The following values of density of states near the Fermi level and Fermi velocity were calculated for 11 crystals that contain carbon with LDA, using FLEUR MaX-R8.1. The calculations used structures previously relaxed with PBEsol. The column of mean atomic mass follows from composition alone.

| crystal | DOS within 0.2 eV of the Fermi level (states/eV per atom) | mean atomic mass (u) | mean Fermi velocity (×10⁵ m/s) |
|---|---|---|---|
| HfTaC2 (P4/mmm) | 0.272 | 96 | 7.87 |
| TiCrC2 (R-3m) | 0.482 | 31 | 2.87 |
| TaVCN (R3m) | 0.422 | 64 | 4.68 |
| NbWSiC (P3m1) | 0.664 | 79 | 2.96 |
| Ti2CN (R-3m) | 0.327 | 30 | 6.07 |
| HfTiCO (R3m) | 0.353 | 64 | 5.41 |
| NbVC2 (P-6m2) | 0.490 | 42 | 4.33 |
| TaNbC2 (P4/mmm) | 0.338 | 74 | 8.61 |
| TiNbC2 (P-6m2) | 0.291 | 41 | 5.85 |
| LuC2 (I4/mmm) | 0.227 | 66 | 10.24 |
| MoSiC2 (R3m) | 0.397 | 37 | 3.12 |

In most cases, a higher Fermi velocity goes with a lower density of states near the Fermi level. The tendency does not hold for TaNbC2 and TiNbC2. The Fermi velocity of TaNbC2 is higher, 8.61 ×10⁵ m/s against 5.85 ×10⁵ m/s, but its density of states near the Fermi level, 0.338 states/eV per atom, is higher than that of TiNbC2, 0.291 states/eV per atom. Of the crystals listed, LuC2 has the highest Fermi velocity (10.24 ×10⁵ m/s) and TiCrC2 the lowest Fermi velocity (2.87 ×10⁵ m/s).